The following table holds the Debye temperature and elastic constant C11 of 8 crystals of four elements. All values come from calculations with MACE-MPA-0 in MACE 0.3.16.

| crystal | structure | elastic Debye temperature (K) | C11 (GPa) |
|---|---|---|---|
| TaNb2WC4 | P4/mmm | 591.83 | 701.72 |
| Hf2TiCN2 | I4mm | 591.21 | 518.42 |
| ZrCo6Si3Ge3 | P-6m2 | 519.24 | 302.75 |
| ZrHf2Cr2N5 | R3m | 516.84 | 390.24 |
| Ta2Nb2SiC3 | R3m | 441.29 | 412.45 |
| ScGa3In2N6 | P31m | 425.42 | 181.17 |
| ZrHgB2O6 | R-3 | 321.26 | 214.40 |
| ScBiTeO2 | I4mm | 239.97 | 132.41 |

Crystals with a higher Debye temperature mostly have a higher elastic constant C11 as well. ZrCo6Si3Ge3 departs from this tendency. Its Debye temperature is higher than that of Ta2Nb2SiC3 (519.24 K against 441.29 K), but its elastic constant C11 is lower (302.75 GPa against 412.45 GPa).